Mean nearest-neighbour distance and density for a set of crystals of three elements

For this exercise I calculated the mean nearest-neighbour distance and density of 12 crystals of three elements with PET-OMat-S, running UPET 0.3.1, and collected the results in the table below. Unlike the other columns, the mean atomic mass needs no calculation beyond the formula.

| crystal | structure | mean nearest-neighbour distance (Å) | mean atomic mass (u) | density (g/cm³) |
|---|---|---|---|---|
| Ga3B2Sb5 | R3m | 2.463 | 84.0 | 5.566 |
| Nb5MnGe2 | P-4m2 | 2.601 | 83.1 | 8.441 |
| FePdB | Ima2 | 2.210 | 57.7 | 8.995 |
| Si8SnC | R3m | 2.254 | 35.5 | 3.009 |
| Al2SbP | P4/mmm | 2.725 | 51.7 | 4.217 |
| Sc2GaN3 | C2/m | 2.196 | 33.6 | 5.068 |
| AlCuO2 | P6_3/mmc | 1.891 | 30.6 | 4.987 |
| Cu7AgO4 | C2/m | 1.873 | 51.4 | 6.205 |
| SrRh2Ge2 | I4/mmm | 2.643 | 87.7 | 7.441 |
| ScCo2Si2 | I4/mmm | 2.377 | 43.8 | 5.323 |
| SrPtGe3 | I4mm | 2.677 | 100.1 | 7.864 |
| Fe6SnBi | P-6m2 | 2.555 | 82.8 | 9.352 |

No crystal in the table has a mean nearest-neighbour distance above that of Al2SbP (2.725 Å) or below that of Cu7AgO4 (1.873 Å). On the whole, mean atomic mass rises with mean nearest-neighbour distance in this table, though not in every case. There are exceptions, such as Al2SbP and Ga3B2Sb5: Al2SbP has the larger mean nearest-neighbour distance (2.725 Å against 2.463 Å), yet its mean atomic mass is lower (51.7 u against 84.0 u).